Each row of the table is one of 8 crystals of space group F-43m, and the columns give the density, formation energy and volume per atom. All values come from calculations with PBEsol, run in Quantum ESPRESSO 7.5.

| crystal | density (g/cm³) | formation energy (eV/atom) | volume per atom (Å³) |
|---|---|---|---|
| KSrNbSbO6 | 5.33 | -2.27 | 13.6 |
| Li6PBrO5 | 2.73 | -2.23 | 10.9 |
| Al6GaBN8 | 3.68 | -1.23 | 10.0 |
| MgTiGaIr | 9.42 | -0.57 | 14.7 |
| TiNbRh4 | 10.13 | -0.26 | 15.1 |
| CdPtRhBi | 14.18 | -0.03 | 18.1 |
| GeSn5N8 | 7.29 | 0.06 | 12.7 |
| Ni2AgSn | 9.96 | 0.07 | 14.3 |

Looking at the volume per atom and the density side by side, the two tend to rise together. Not every pair follows the trend. KSrNbSbO6, whose volume per atom is larger than that of GeSn5N8 (13.6 Å³ versus 12.7 Å³), has a density of 5.33 g/cm³, which is lower than the 7.29 g/cm³ found for GeSn5N8.

A crystal's density equals its mean atomic mass divided by its volume per atom. In units of u and Å³, a factor of 1.6605 converts this to g/cm³. CdPtRhBi has the highest density in this set, 14.18 g/cm³, while Li6PBrO5 has the lowest, 2.73 g/cm³.